## Point defects in crystals that contain germanium, calculated distance to the site's neighbours and maximum gap near the Fermi level

In the table below, 15 point defects in crystals that contain germanium are listed together with their distance to the site's neighbours and maximum gap near the Fermi level, which were calculated with PBEsol using VASP.

| crystal | crystal structure | defect | mean distance to neighbours (Å) | max. gap near the Fermi level (eV) |
|---|---|---|---|---|
| Si9Ge5 | R3m | 6.67% Bi | 2.654 | 0.3 |
| MnGeO3 | R-3 | Au-doped, cell of 40 atoms | 2.439 | 0.9 |
| CdGeP2 | I-42d | Au-doped, cell of 32 atoms | 2.422 | 0.6 |
| Si9Ge | I-4m2 | 5.56% Ga | 2.394 | 0.3 |
| SiGe2SnO8 | C2/m | 6.25% Cl | 2.373 | 1.5 |
| GeSiC2 | P-4m2 | As-doped, cell of 32 atoms | 2.244 | 0.5 |
| Si2Ge3SnN8 | Imm2 | Bi-doped, cell of 28 atoms | 2.242 | 0.6 |
| Si3Ge3N8 | R3 | Bi-doped, cell of 28 atoms | 2.192 | 1.2 |
| SiGeSnN4 | Pm | Sb-doped, cell of 28 atoms | 2.084 | 1.1 |
| Hf2GeSnO8 | Immm | Ta-doped, cell of 36 atoms | 2.007 | 1.9 |
| Si2GeSnO8 | Cmm2 | 6.25% H | 1.987 | 1.9 |
| Si2GeN4 | Imma | 12.5% C | 1.940 | 0.8 |
| Ge3N4 | I-43d | O-doped, cell of 28 atoms | 1.932 | 1.3 |
| Si5GeN8 | I-4 | 10% Al | 1.880 | 3.2 |
| K2GeF6 | P-3m1 | Al-doped, cell of 54 atoms | 1.808 | 6.0 |

Of the crystals listed, Si9Ge5 with 6.67% Bi has the largest distance to the site's neighbours, at 2.654 Å, and Al-doped K2GeF6 the smallest, at 1.808 Å. For most entries, a larger maximum gap near the Fermi level is accompanied by a smaller distance to the site's neighbours. This does not hold for SiGe2SnO8 with 6.25% Cl and Si2GeN4 with 12.5% C. The maximum gap near the Fermi level of SiGe2SnO8 with 6.25% Cl is larger (1.5 eV against 0.8 eV), but its distance to the site's neighbours is larger (2.373 Å against 1.940 Å).